Here are 12 sheets that contain oxygen, each with its band gap, ionisation energy and electron affinity as calculated using HSE06@PBE in GPAW. Each structure had first been relaxed with r2SCAN, a separate method from that used for the calculations themselves.

```
crystal                               form  band gap (eV)  ionisation energy (eV)  electron affinity (eV)
SrO                           single layer           3.41                   4.540                     1.1
SnPHO3                        single layer           5.24                   6.879                     1.6
SbPO4                         single layer           5.95                   7.669                     1.7
SbAsO4                        single layer           5.13                   7.548                     2.4
BiOF                          single layer           5.18                   7.939                     2.8
Tl2O      turned 180°, Tl over a deeper Tl           1.30                   5.236                     3.9
CdMoTeO6                      single layer           4.65                   8.875                     4.2
BiClO                         single layer           3.74                   8.154                     4.4
WO2                           single layer           2.17                   6.642                     4.5
BiBrO                         single layer           3.35                   7.931                     4.6
ZrMo2O8                       single layer           5.09                   9.980                     4.9
SnO2                          single layer           4.39                   9.650                     5.3
```

The electron affinity spans the range from 1.1 eV for SrO to 5.3 eV for SnO2. A higher ionisation energy tends to go with a larger electron affinity in this table.

One pair that breaks the pattern is BiOF and WO2. Although BiOF has a higher ionisation energy (7.939 eV, compared with 6.642 eV for WO2), its electron affinity is smaller (2.8 eV, compared with 4.5 eV). The same thing happens with SbPO4 and Tl2O, whose ionisation energies are 7.669 eV and 5.236 eV respectively. Despite the higher ionisation energy, SbPO4 ends up with an electron affinity of 1.7 eV, which is smaller than the 3.9 eV of Tl2O.